# Crystals of two elements and their elastic constant C44, elastic constant C11, elastic constant C13 and mean nearest-neighbour distance

Set out below are the elastic constant C44, elastic constant C11, elastic constant C13 and mean nearest-neighbour distance of 13 crystals of two elements. Every value was calculated with UPET 0.3.1, using PET-OMAD-S.

```
crystal  structure  C44 (GPa)  C11 (GPa)  C13 (GPa)  mean nearest-neighbour distance (Å)
V3Pt4       I4/mmm      109.6     247.87      184.4                               2.5966
HfO2      P4_2/nmc       28.4     371.67       57.3                               2.0512
Hf2Si       I4/mcm       89.7     218.41       80.7                               2.7084
Ga4Ag3      I4/mmm        3.4      95.25       67.2                               2.8499
TaN         I4_1md      180.3     607.23      160.0                               2.2131
In3Os     P4_2/mnm       70.9     183.83       78.0                               2.6637
ZrH2        I4/mmm       23.0     183.79      112.1                               2.0639
ScAg2       I4/mmm       55.7     118.13       67.5                               2.8756
Al3Cu       I4/mmm       21.7     130.08       59.3                               2.7510
Al5Hg        P-6m2        5.5      79.22       59.4                               2.8589
VSe        WC type      117.7     231.96       91.8                               2.4785
SiSn2     I4_1/amd       15.3     117.89       42.6                               2.7885
HfS        WC type      140.8     256.88      103.8                               2.5814
```

In most cases, the crystal with the larger mean nearest-neighbour distance of a given pair is the one with the lower elastic constant C11. Compare V3Pt4 with ZrH2: the mean nearest-neighbour distance is larger for V3Pt4 (2.5966 Å, against 2.0639 Å), whereas the elastic constant C11 is higher (247.87 GPa, against 183.79 GPa). At 2.8756 Å, the mean nearest-neighbour distance of ScAg2 is the largest in the table, whereas that of HfO2, at 2.0512 Å, is the smallest.